For 9 crystals that contain aluminium, the table gives the densities of states near the Fermi level. These are calculated values, obtained with LDA in FLEUR. Structures were relaxed with PBEsol first, and the properties were then calculated on those fixed structures with a different method. The mean atomic mass is not a calculated result. It follows directly from the chemical formula.

```
crystal       structure  DOS within 0.2 eV of the Fermi level (states/eV per atom)  mean atomic mass (u)
AlFe3H            Pm-3m                                                      1.034                  39.1
Al5RhW2          P4/mmm                                                      0.642                  75.7
TiAl3        Cu3Au type                                                      0.586                  32.2
Al3CoNiRh          P4mm                                                      0.535                  50.2
Al5PtW2          P4/mmm                                                      0.531                  87.2
CaAl2       cubic Laves                                                      0.479                  31.3
Al5Cu              Amm2                                                      0.406                  33.1
AlIn3Bi2P2          R3m                                                      0.162                 106.4
AlInO2             R-3m                                                      0.112                  43.4
```

If you sort the entries by density of states near the Fermi level, the mean atomic mass does not follow any clear pattern. Of all entries, AlFe3H has the highest density of states near the Fermi level (1.034 states/eV per atom) and AlInO2 has the lowest density of states near the Fermi level (0.112 states/eV per atom). Al3CoNiRh and Al5PtW2 have nearly the same density of states near the Fermi level (0.535 states/eV per atom and 0.531 states/eV per atom), but their mean atomic masses differ clearly: 50.2 u against 87.2 u.